# The volume per atom, formation energy and density of crystals that contain antimony

Using UPET with PET-OMAD-S, the volume per atom, formation energy and density were computed for 12 crystals that contain antimony. The table below summarises the results.

\begin{tabular}{lrrr}
\hline
crystal & volume per atom (Å³) & formation energy (eV/atom) & density (g/cm³) \\
\hline
AlIn2Sb2N (Imm2) & 24.65 & -0.046 & 5.77 \\
Ge2Sb2Se5 (Cm) & 25.17 & -0.221 & 5.74 \\
Ga3B3Sb4As2 (Cm) & 20.91 & 0.147 & 5.81 \\
Ca3SbP (Pmm2) & 33.57 & -0.908 & 2.70 \\
GaSb (rock salt) & 23.13 & 0.030 & 6.87 \\
AlGa3Sb2P2 (Pmm2) & 24.12 & -0.222 & 4.66 \\
LaScSb (I4/mmm) & 27.76 & -0.878 & 6.09 \\
Pt6SbP (I4mm) & 15.81 & -0.107 & 17.37 \\
Al2InSb2As (Imm2) & 28.66 & -0.157 & 4.70 \\
NaAu4Sb2 (R-3m) & 21.69 & -0.086 & 11.53 \\
K5NaSb2 (P3m1) & 39.82 & -0.394 & 2.41 \\
Al2Ga3Sb5 (Imm2) & 28.77 & -0.119 & 5.03 \\
\hline
\end{tabular}

The volume per atom ranged from 15.81 Å³ for Pt6SbP to 39.82 Å³ for K5NaSb2. The volume per atom and the density generally moved in opposite directions: a larger volume per atom mostly went with a lower density. One exception was LaScSb, whose volume per atom of 27.76 Å³ was larger than the 24.12 Å³ of AlGa3Sb2P2, while its density, 6.09 g/cm³, was higher than that of AlGa3Sb2P2, 4.66 g/cm³. Since density is the mean atomic mass divided by the volume per atom, the heavier atoms of LaScSb (101.88 u, compared with 67.70 u for AlGa3Sb2P2) accounted for its greater density, although its atoms occupied more room. The tendency was likewise broken by GaSb relative to Ga3B3Sb4As2. With 23.13 Å³, the volume per atom of GaSb was larger than the 20.91 Å³ of Ga3B3Sb4As2, whereas the density of GaSb was higher, at 6.87 g/cm³ compared with 5.81 g/cm³. The higher density of GaSb compared with Ga3B3Sb4As2 came from mass, not packing. Its atoms were heavier on average (95.74 u against 73.21 u), while its volume per atom was in fact the larger.